Crystals of space group Fm-3m, lattice parameter a, transverse speed of sound and Poisson's ratio

For 9 crystals of space group Fm-3m I computed the lattice parameter a, transverse speed of sound and Poisson's ratio using PBEsol as implemented in SIESTA. The values are collected below.

<table>
<tr><th>crystal</th><th>a (Å)</th><th>transverse speed of sound (km/s)</th><th>Poisson's ratio</th></tr>
<tr><td>Cs2YAgCl6</td><td>10.57</td><td>1.71</td><td>0.3411</td></tr>
<tr><td>BaSrTa2O6</td><td>8.09</td><td>3.38</td><td>0.2893</td></tr>
<tr><td>K2PtCl6</td><td>9.65</td><td>1.67</td><td>0.2742</td></tr>
<tr><td>Rb2PtCl6</td><td>9.87</td><td>1.43</td><td>0.2711</td></tr>
<tr><td>SrHf2PbO6</td><td>8.22</td><td>3.37</td><td>0.2640</td></tr>
<tr><td>K2MgZnF6</td><td>8.07</td><td>3.52</td><td>0.2598</td></tr>
<tr><td>Ba2YTaO6</td><td>8.42</td><td>3.49</td><td>0.2558</td></tr>
<tr><td>Ba2TiPbO6</td><td>8.28</td><td>3.49</td><td>0.2504</td></tr>
<tr><td>Ba2YBiO6</td><td>8.61</td><td>3.27</td><td>0.2489</td></tr>
</table>

K2MgZnF6 has the highest transverse speed of sound in the table, 3.52 km/s, and Rb2PtCl6 the lowest, 1.43 km/s. On the whole, the transverse speed of sound is lower where the lattice parameter a is larger. Compare Ba2YTaO6 with SrHf2PbO6: the first has the larger lattice parameter a (8.42 Å against 8.22 Å) and still the higher transverse speed of sound (3.49 km/s against 3.37 km/s). Mean transverse speed of sound: 1.60 km/s over the 3 crystals that contain chlorine, 3.42 km/s over the rest.

Calculations like these do not show whether all of these crystals can be made, and some of them exist only on paper.